Computed elastic constant C11, elastic constant C44, band gap and mean nearest-neighbour distance for crystals that contain boron

We calculated the elastic constant C11, elastic constant C44, band gap and mean nearest-neighbour distance of 12 crystals that contain boron with LDA as implemented in VASP 6.6.1, and the table that follows reports the values obtained. The band gaps obtained here with LDA are likely smaller than measured ones, as is usual for this method.

```
crystal            C11 (GPa)  C44 (GPa)  band gap (eV)  mean nearest-neighbour distance (Å)
BN (zinc blende)         822     474.27          4.378                                1.553
InB3N4 (P-43m)           477     171.94          3.412                                1.694
B2PN (P-4m2)             537     258.12          0.353                                1.717
InBN2 (P-4m2)            419     125.89          0.905                                1.763
BP (R-3m)                417     144.57          0.680                                1.850
KAg2BN2 (I4/mmm)         104       2.11          0.000                                1.933
MgTiB4 (P6/mmm)          600      88.97          0.000                                1.963
BAs (zinc blende)        287     153.92          1.104                                2.056
AlBP2 (R3m)              204      62.30          0.331                                2.066
AlBAs2 (R3m)             173      52.75          0.329                                2.166
GaBSb2 (P3m1)            130      38.40          0.000                                2.364
Al3BSb4 (P-4m2)          114      41.13          0.175                                2.534
```

- As a rule, though not without exceptions, the crystals with a higher elastic constant C44 are also those with a higher elastic constant C11.
- One pair that departs from this trend is BAs and MgTiB4. Although the elastic constant C44 of BAs is higher (153.92 GPa compared with 88.97 GPa), its elastic constant C11 of 287 GPa is lower than the 600 GPa found for MgTiB4.
- If only the 3 crystals that contain aluminium are considered, the average elastic constant C11 is 164 GPa, whereas the other crystals give an average of 421 GPa.
- Within the table, BN has the highest elastic constant C11, at 822 GPa, while KAg2BN2 has the lowest, at 104 GPa.